The density, band gap and minimum optical phonon frequency shown here for 9 crystals that contain oxygen were obtained by calculation, with LDA as the method and CP2K as the program.

| crystal | density (g/cm³) | band gap (eV) | min. optical phonon at Γ (cm⁻¹) |
|---|---|---|---|
| SnSiO3 (Amm2) | 5.177 | 0.8 | -350.46 |
| CdNiO4 (Imma) | 4.637 | 0.0 | -35.95 |
| TiO2 (P6_222) | 2.316 | 3.4 | -30.68 |
| ZnCdO2 (P3m1) | 6.447 | 0.0 | 61.34 |
| Y2BiO2 (I4/mmm) | 7.321 | 0.0 | 64.28 |
| Y2SnPbO6 (R-3) | 6.785 | 3.1 | 74.71 |
| AlCuO2 (P6_3/mmc) | 5.292 | 2.0 | 79.09 |
| GaInO3 (P6_3/mmc) | 6.781 | 1.5 | 86.69 |
| CaPbO3 (R-3) | 7.123 | 1.9 | 105.15 |

As a rule, though not a strict one, the crystals with a higher density are also those with a higher minimum optical phonon frequency. One exception is Y2BiO2 compared with GaInO3. Although the density of Y2BiO2 is higher, at 7.321 g/cm³ against 6.781 g/cm³, its minimum optical phonon frequency of 64.28 cm⁻¹ is lower than the 86.69 cm⁻¹ of GaInO3. No crystal in the table exceeds CaPbO3 in minimum optical phonon frequency, which reaches 105.15 cm⁻¹ there, and none falls below SnSiO3, at -350.46 cm⁻¹.

Band gaps calculated with LDA are usually smaller than measured ones. If we look down the frequency column and find a negative number, we should take it as an imaginary frequency. That is the sign that the structure would not remain stable in this arrangement.